Calculations with PBEsol in VASP 6.6.1 gave the band gap and effective electron mass listed here for 9 crystals that contain fluorine. Before these calculations, the crystal structures were relaxed with PBE. The mean atomic mass followed directly from the chemical formula.

| crystal | structure | band gap (eV) | mean atomic mass (u) | electron mass (mₑ) |
|---|---|---|---|---|
| BaPdF4 | I4/mcm | 1.219 | 53.29 | 1.74 |
| CaHfO2F2 | R3m | 4.457 | 48.09 | 1.64 |
| BaSrCl2F2 | R-3m | 3.819 | 55.64 | 1.09 |
| Ba3SrI4F4 | I4mm | 4.086 | 90.27 | 0.58 |
| Sr3CdF8 | Pm-3m | 4.610 | 43.94 | 0.58 |
| Ca3Br4F2 | I4/mmm | 4.066 | 53.09 | 0.55 |
| Ca2ClF3 | R3m | 5.740 | 28.77 | 0.54 |
| Cs2Au2Br5F | Fmm2 | 1.026 | 107.83 | 0.40 |
| Cd3Br4F2 | I4/mmm | 1.568 | 77.20 | 0.26 |

The band gap ranged from 1.026 eV for Cs2Au2Br5F to 5.740 eV for Ca2ClF3. Crystals with a larger band gap mostly had a lower mean atomic mass. Ba3SrI4F4 and BaPdF4 went against this. Ba3SrI4F4 had the larger band gap, 4.086 eV against 1.219 eV, but its mean atomic mass, 90.27 u, was higher than the 53.29 u of BaPdF4. A close match in band gap between Ba3SrI4F4 and Ca3Br4F2, 4.086 eV and 4.066 eV, did not carry over to the mean atomic mass, which was 90.27 u and 53.09 u. For the crystals that contain calcium, 3 in all, the mean band gap came to 4.754 eV. The others averaged 2.721 eV. With PBEsol, calculated band gaps tend to come out smaller than measured values. These results did not establish that all the crystals can be made, and some of them exist only on paper.